**Crystals of two elements: density of states at the Fermi level and formation energy**

For 11 crystals of two elements, the density of states at the Fermi level and formation energy were calculated with PBE, using CP2K, and the results are collected in the following table.

```
crystal               DOS at the Fermi level (states/eV per atom)  formation energy (eV/atom)
Ag2Ru (antifluorite)                                        0.412                       1.054
RhRu (CsCl type)                                            1.776                       0.520
Si2Sn (I4/mmm)                                              0.476                       0.466
GeSn (zinc blende)                                          0.043                       0.051
NiSi2 (I4/mmm)                                              0.555                       0.030
MoS3 (ReO3 type)                                            0.739                       0.001
RhRu (P2/m)                                                 1.074                      −0.001
NbW (I4_1/amd)                                              0.663                      −0.022
Cd4Pt3 (C2/m)                                               0.421                      −0.158
CdTe (rock salt)                                            0.524                      −0.294
Ru2O3 (C2/c)                                                0.279                      −0.729
```

Of the crystals listed, RhRu (CsCl type) has the highest density of states at the Fermi level, 1.776 states/eV per atom, and GeSn the lowest, 0.043 states/eV per atom. Sorting the crystals by density of states at the Fermi level gives no recognizable order in the formation energy. For the 4 crystals that contain ruthenium, the density of states at the Fermi level averages 0.885 states/eV per atom, against 0.489 states/eV per atom for the other crystals.